For 8 crystals of two elements, I give the effective hole masses below. These are calculated values, obtained with GFN1-xTB as implemented in tblite 0.8.0. The geometries come from an earlier relaxation with PBEsol. Mean atomic masses come from the chemical formulas and are not part of the computed results.

```
crystal       mean atomic mass (u)  hole mass (mₑ)
SiC (P6_3mc)                    20            0.93
Si3N4 (P31c)                    20            2.40
Si9Ge (R3m)                     33            0.29
SiC (R3m)                       20            0.92
Si13Ge (Cm)                     31            0.28
Si7Ge (R3m)                     34            0.29
Si2C3 (R3m)                     18            0.94
Si13Ge (R3m)                    31            0.29
```

Where the effective hole mass is larger, the mean atomic mass is usually lower. Compare Si7Ge with Si13Ge (Cm): Si7Ge has the larger effective hole mass (0.29 mₑ versus 0.28 mₑ), but a mean atomic mass (34 u) that is higher than that of Si13Ge (Cm) (31 u). Of all entries, Si3N4 shows the largest effective hole mass, 2.40 mₑ. At the other end is Si13Ge (Cm), with 0.28 mₑ.